**The lattice parameters a of crystals of space group R3 that contain oxygen**

Using the unnamed code at the HSE06 level, we obtain the lattice parameters a for 8 crystals of space group R3 that contain oxygen. The table below summarizes them. The mean atomic mass does not come from the calculations. It follows directly from the formula.

| crystal | a (Å) | mean atomic mass (u) |
|---|---|---|
| Zn4SiGe3O12 | 4.9681 | 34.97 |
| YIn3O6 | 5.5558 | 52.94 |
| NaLiTa2O6 | 5.3421 | 48.78 |
| Mg2HfTiO6 | 5.1794 | 37.10 |
| Zn2SiSnO6 | 5.0545 | 37.35 |
| Zn2GeSnO6 | 5.1414 | 41.81 |
| YAl3O6 | 5.0121 | 26.58 |
| La2MnCdO6 | 5.7473 | 54.12 |

The lattice parameter a spans a range from 4.9681 Å for Zn4SiGe3O12 to 5.7473 Å for La2MnCdO6. On the whole, the lattice parameter a grows with the mean atomic mass, although the trend admits exceptions. Compare Zn4SiGe3O12 with YAl3O6. The mean atomic mass of Zn4SiGe3O12 is higher (34.97 u against 26.58 u), while its lattice parameter a is smaller (4.9681 Å against 5.0121 Å).